Calculations with HSE06@PBE, run in GPAW, supply the maximum atomic spin moment and gap between filled and empty levels of the 10 point defects in crystals that contain oxygen in the table. We take the geometries from an earlier relaxation with PBEsol.

```
crystal      crystal structure                                      defect  max. spin moment of an atom (μB)  gap between filled and empty levels (eV)
MgO                  rock salt            F interstitial, cell of 33 atoms                              0.41                                      3.48
Ga4SiSnO10                Amm2                                     3.33% N                              0.28                                      2.52
HfO2                    Pca2_1                                     12.5% N                              0.27                                      2.20
Zr3HfO8                   Amm2                                     12.5% N                              0.27                                      2.14
Si3SnO8                     C2  Si vacancy (site 2 of 2), cell of 23 atoms                              0.56                                      2.08
Zr2WMoO10                   Cm                                        5% N                              0.22                                      1.80
LiIO3                     P6_3                                     16.7% N                              0.28                                      1.69
Cs3AlO3                 P2_1/c                   P-doped, cell of 28 atoms                              0.26                                      1.55
TaNbAl2N4O2                 P1                  Si-doped, cell of 30 atoms                              0.18                                      1.50
GeO2                  P4_12_12                  Sb-doped, cell of 24 atoms                              0.18                                      1.44
```

Crystals with a larger maximum atomic spin moment tend to have a larger gap between filled and empty levels as well. The Si vacancy in Si3SnO8 and Ga4SiSnO10 with 3.33% N run against this trend: the Si vacancy in Si3SnO8 has the larger maximum atomic spin moment (0.56 μB against 0.28 μB), yet its gap between filled and empty levels is smaller, 2.08 eV against 2.52 eV. Another pair runs against the tendency. Although LiIO3 with 16.7% N shows the larger maximum atomic spin moment (0.28 μB, compared with 0.27 μB for HfO2 with 12.5% N), its gap between filled and empty levels of 1.69 eV is smaller than that of HfO2 with 12.5% N (2.20 eV).